# Substitution energy and distance to the site's neighbours computed for potassium-doped crystals

The table listed the substitution energy and distance to the site's neighbours of 14 potassium-doped crystals, calculated with PBE in VASP.

| crystal | crystal structure | defect | substitution energy (eV) | mean distance to neighbours (Å) |
|---|---|---|---|---|
| Sr2ZrHfO6 | I4/m | K-doped, cell of 40 atoms | 4.2 | 2.9162 |
| NaMo3Se3 | P6_3/m | K-doped, cell of 28 atoms | -0.4 | 3.5183 |
| Rb | bcc | K-doped, cell of 32 atoms | 0.0 | 4.8463 |
| SrAl2Si2 | P-3m1 | K-doped, cell of 30 atoms | 1.6 | 3.2460 |
| BaPtP | P2_13 | K-doped, cell of 24 atoms | 1.3 | 3.6892 |
| SrBe3O4 | P-62c | K-doped, cell of 48 atoms | 4.4 | 2.9176 |
| Ba2MgB6O12 | R-3 | K-doped, cell of 42 atoms | 4.7 | 2.9524 |
| RbScCdN2 | P-4m2 | K-doped, cell of 30 atoms | 0.0 | 3.1484 |
| CsHF2 | I4/mcm | K-doped, cell of 32 atoms | 0.1 | 2.9442 |
| BaSnO3 | cubic perovskite | K-doped, cell of 40 atoms | 4.1 | 3.0155 |
| BaPbSeS | R3m | K-doped, cell of 28 atoms | 2.8 | 3.3006 |
| BaTiO3 | R3m | K-doped, −1% biaxial strain in the (0001) plane, cell of 35 atoms | 4.1 | 2.8808 |
| RbBi2 | cubic Laves | K-doped, cell of 24 atoms | 0.0 | 4.0428 |
| BaCaAl8 | Cmmm | K-doped, cell of 40 atoms | 1.3 | 3.4930 |

The highest substitution energy was calculated for K-doped Ba2MgB6O12, at 4.7 eV, and the lowest substitution energy for K-doped NaMo3Se3, at -0.4 eV. The crystals with the higher substitution energy generally had the smaller distance to the site's neighbours. The tendency did not hold for K-doped BaPbSeS and K-doped CsHF2. With a higher substitution energy (2.8 eV against 0.1 eV), K-doped BaPbSeS nevertheless had the larger distance to the site's neighbours of the two (3.3006 Å against 2.9442 Å). The tendency did not hold for K-doped BaPtP and K-doped RbScCdN2 either. Of the two, K-doped BaPtP had the higher substitution energy (1.3 eV, against 0.0 eV for K-doped RbScCdN2), and yet the distance to the site's neighbours of K-doped BaPtP, 3.6892 Å, was larger than the 3.1484 Å of K-doped RbScCdN2. Divided into the 5 crystals that contain oxygen and the remaining ones, the table gave mean values of substitution energy of 4.3 eV and 0.7 eV.

Only neutral defects were considered, and the energies assumed exchange of atoms with the pure elements.